I ran PBE calculations in VASP for 11 crystals that contain indium, and the table gives the density and mean nearest-neighbour distance that came out of them. The column for mean atomic mass needs no calculation. It follows from the formula of each crystal.

| crystal | structure | mean atomic mass (u) | density (g/cm³) | mean nearest-neighbour distance (Å) |
|---|---|---|---|---|
| InAg2 | Cm | 110 | 9.275 | 2.946 |
| In8Sb3As2P3 | P3m1 | 95 | 5.137 | 2.674 |
| In5As2P3 | I-4m2 | 82 | 4.900 | 2.608 |
| GaIn4As3N2 | R3m | 78 | 5.744 | 2.322 |
| In2CuAgSe2S2 | C2 | 78 | 5.128 | 2.441 |
| GaIn3AsN3 | P3m1 | 66 | 6.214 | 2.218 |
| LuInCu2O4 | P-3m1 | 60 | 6.903 | 1.938 |
| YScIn2N4 | Fmmm | 52 | 6.629 | 2.321 |
| VInSi2S2 | P4mm | 48 | 4.709 | 2.548 |
| Sc4AlIn2N7 | R3m | 38 | 5.496 | 2.236 |
| InAgB4C4 | P2/m | 31 | 4.569 | 1.717 |

- Crystals with a larger mean nearest-neighbour distance mostly have a higher mean atomic mass as well.
- VInSi2S2 and GaIn3AsN3 go against this: with 2.548 Å against 2.218 Å, VInSi2S2 has the larger mean nearest-neighbour distance, while its mean atomic mass (48 u) is lower than that of GaIn3AsN3 (66 u).
- The mean nearest-neighbour distance ranges from 1.717 Å for InAgB4C4 to 2.946 Å for InAg2.